## Density of states near the Fermi level and Fermi velocity for crystals of space group P4mm

The table lists 13 crystals of space group P4mm with their density of states near the Fermi level and Fermi velocity, calculated with LDA in GPAW 26.7.0. Prior to these calculations, all structures had been relaxed with rev-vdW-DF2. The mean atomic mass requires no calculation beyond the formula.

\begin{tabular}{lrrr}
\hline
crystal & mean atomic mass (u) & DOS within 0.2 eV of the Fermi level (states/eV per atom) & mean Fermi velocity (×10⁵ m/s) \\
\hline
Fe2PCl & 44.53 & 0.732 & 2.324 \\
Cu2AsCl & 59.37 & 0.329 & 4.835 \\
ZnSnSe2 & 85.51 & 0.296 & 4.981 \\
Cr2TeSe & 77.64 & 0.932 & 2.060 \\
Fe2AsCl & 55.52 & 0.526 & 2.803 \\
Ni2AsCl & 56.94 & 0.801 & 2.465 \\
GaCuO2 & 41.32 & 0.349 & 5.310 \\
ZnSnTe2 & 109.82 & 0.413 & 5.931 \\
Ni2SeS & 57.10 & 1.173 & 3.158 \\
GaAuO2 & 74.67 & 0.404 & 6.133 \\
Fe2AsI & 78.38 & 0.621 & 2.980 \\
MgCuO2 & 29.96 & 0.178 & 6.433 \\
Fe2TeSe & 79.57 & 0.917 & 2.402 \\
\hline
\end{tabular}

Where the density of states near the Fermi level is higher, the Fermi velocity is mostly lower. Against the tendency, the Fermi velocity of Ni2SeS is higher than that of Fe2PCl (3.158 ×10⁵ m/s against 2.324 ×10⁵ m/s), although Ni2SeS has the higher density of states near the Fermi level (1.173 states/eV per atom against 0.732 states/eV per atom).